**Poisson's ratio, elastic constant C33 and transverse speed of sound for a set of crystals of space group P3m1**

Calculations with MACE-MPA-0 in MACE gave the Poisson's ratio, elastic constant C33 and transverse speed of sound of 12 crystals of space group P3m1, which are listed in the table.

```json
[
  {"crystal": "GeSn2C", "Poisson's ratio": 0.337, "C33 (GPa)": 119.2, "transverse speed of sound (km/s)": 2.0},
  {"crystal": "Zn2CdO3", "Poisson's ratio": 0.378, "C33 (GPa)": 189.0, "transverse speed of sound (km/s)": 2.2},
  {"crystal": "MgZn5O6", "Poisson's ratio": 0.356, "C33 (GPa)": 192.8, "transverse speed of sound (km/s)": 2.9},
  {"crystal": "AlNiCu2", "Poisson's ratio": 0.329, "C33 (GPa)": 264.2, "transverse speed of sound (km/s)": 2.7},
  {"crystal": "CoNiCu3Pt", "Poisson's ratio": 0.330, "C33 (GPa)": 282.7, "transverse speed of sound (km/s)": 2.4},
  {"crystal": "TiAl2Mo3C2", "Poisson's ratio": 0.274, "C33 (GPa)": 315.5, "transverse speed of sound (km/s)": 4.0},
  {"crystal": "Co3PdPt2", "Poisson's ratio": 0.324, "C33 (GPa)": 341.8, "transverse speed of sound (km/s)": 2.5},
  {"crystal": "TiVC", "Poisson's ratio": 0.341, "C33 (GPa)": 379.6, "transverse speed of sound (km/s)": 3.7},
  {"crystal": "Co3Ir2Ru", "Poisson's ratio": 0.294, "C33 (GPa)": 431.8, "transverse speed of sound (km/s)": 3.1},
  {"crystal": "Ti2NbCN2", "Poisson's ratio": 0.257, "C33 (GPa)": 447.0, "transverse speed of sound (km/s)": 5.1},
  {"crystal": "TiCo6Si3Ge3", "Poisson's ratio": 0.291, "C33 (GPa)": 450.0, "transverse speed of sound (km/s)": 3.6},
  {"crystal": "CoIrRu2", "Poisson's ratio": 0.270, "C33 (GPa)": 504.5, "transverse speed of sound (km/s)": 3.5}
]
```

CoIrRu2 came out with the highest elastic constant C33 (504.5 GPa), while GeSn2C had the lowest (119.2 GPa). In most pairs of crystals, the one with the higher elastic constant C33 had the lower Poisson's ratio. Not every pair followed it. TiVC had a higher elastic constant C33 than AlNiCu2 (379.6 GPa against 264.2 GPa), but a Poisson's ratio of 0.341, which was higher than the 0.329 of AlNiCu2. Averaged over the 5 crystals that contain cobalt, the elastic constant C33 was 402.2 GPa. For the remaining crystals the mean was 272.5 GPa.